Scope: 11 films that contain nitrogen. Quantities: electron affinity, ionisation energy, mean nearest-neighbour distance and band gap. Method: PBEsol, run in VASP 6.6.1.

```
crystal              crystal structure                    film  electron affinity (eV)  ionisation energy (eV)  mean nearest-neighbour distance (Å)  band gap (eV)
ScGaN2(001)                      Fd-3m                  10.9 Å                   3.015                    4.27                                2.132            1.3
Sc2Al3Ga5N10(11-20)                  –  8 Å, Sc at the surface                   2.379                    4.47                                1.900            2.1
Cd3Ge5Pb2N10(11-20)                  –  8 Å, Pb at the surface                   4.163                    4.67                                1.927            0.5
CaMgC2N4(010)                     C2/m                   8.6 Å                   1.603                    4.67                                1.487            3.1
Al2GaN3(11-20)                   P-3m1                   8.7 Å                   4.133                    4.69                                1.955            0.6
MgSiN2(11-20)                     P3m1                   9.3 Å                   2.976                    4.69                                1.769            1.7
AlB2N3(11-20)                     P3m1                   6.9 Å                   3.255                    5.15                                1.562            1.9
AlGa2P2N(11-20)                   P3m1                   5.5 Å                   4.760                    5.31                                2.122            0.5
InN(11-20)                    wurtzite                   3.5 Å                   4.449                    5.54                                2.054            1.1
Sn3N4(0001)                     P6_3/m                   3.4 Å                   4.907                    6.13                                2.016            1.2
TiMoN2O2(001)                     C2/m                  18.9 Å                   5.107                    6.43                                1.843            1.3
```

Sorting by band gap shows a tendency: a larger band gap is usually paired with a smaller mean nearest-neighbour distance. Compare ScGaN2(001) and Cd3Ge5Pb2N10(11-20). The band gap is 1.3 eV for ScGaN2(001) and 0.5 eV for Cd3Ge5Pb2N10(11-20), and the mean nearest-neighbour distance is 2.132 Å for ScGaN2(001) and 1.927 Å for Cd3Ge5Pb2N10(11-20). The crystal with the larger band gap thus has the larger mean nearest-neighbour distance, against the tendency.